### Results for crystals of space group Cm that contain carbon: mean nearest-neighbour distance and density

Calculations with MACE-MPA-0+D3(BJ) in MACE were carried out for 7 crystals of space group Cm that contain carbon, and the resulting mean nearest-neighbour distance and density are collected below. Some of the crystals considered exist only on paper. Calculations of this kind do not settle whether all of them can be made.

| crystal | mean nearest-neighbour distance (Å) | density (g/cm³) |
|---|---|---|
| Si7SnC8 | 1.8955 | 3.90 |
| HfSiC2 | 1.9634 | 7.35 |
| KLaC2O6 | 1.5498 | 3.57 |
| Na3LiC2O6 | 1.6276 | 2.36 |
| Na2LiC3N3O3 | 1.4873 | 1.84 |
| NaLi2C3N3O3 | 1.4590 | 1.81 |
| SiGe2Sn3C6 | 1.9823 | 6.09 |

At the ends of the range of the density stand HfSiC2 (7.35 g/cm³) and NaLi2C3N3O3 (1.81 g/cm³). The density and the mean nearest-neighbour distance tend to rise together, with a higher density usually accompanied by a larger mean nearest-neighbour distance. An exception is seen for HfSiC2 and SiGe2Sn3C6: HfSiC2 has the higher density of the two (7.35 g/cm³ against 6.09 g/cm³), yet its mean nearest-neighbour distance is smaller (1.9634 Å against 1.9823 Å).